Below are the density of states near the Fermi level and density of 10 crystals of space group R-3m. All values were calculated with PBE in the unnamed plane-wave code.

| crystal | DOS within 0.2 eV of the Fermi level (states/eV per atom) | density (g/cm³) |
|---|---|---|
| AgAuPdBi | 0.32 | 12.999 |
| Zn2Cu5 | 0.29 | 8.449 |
| Ba2N | 0.61 | 4.501 |
| ZrHfC2 | 0.15 | 9.516 |
| Ag4PbSb2 | 0.23 | 8.866 |
| CdAg4Sb2 | 0.33 | 8.395 |
| Ti3WC4 | 0.27 | 7.621 |
| FeCu4 | 0.52 | 8.627 |
| Zr5C2N3 | 0.26 | 6.928 |
| Pd3GePb2 | 0.51 | 11.348 |

Among these crystals, the density of states near the Fermi level is highest for Ba2N (0.61 states/eV per atom) and lowest for ZrHfC2 (0.15 states/eV per atom). The density does not follow the density of states near the Fermi level in any clear way for these crystals.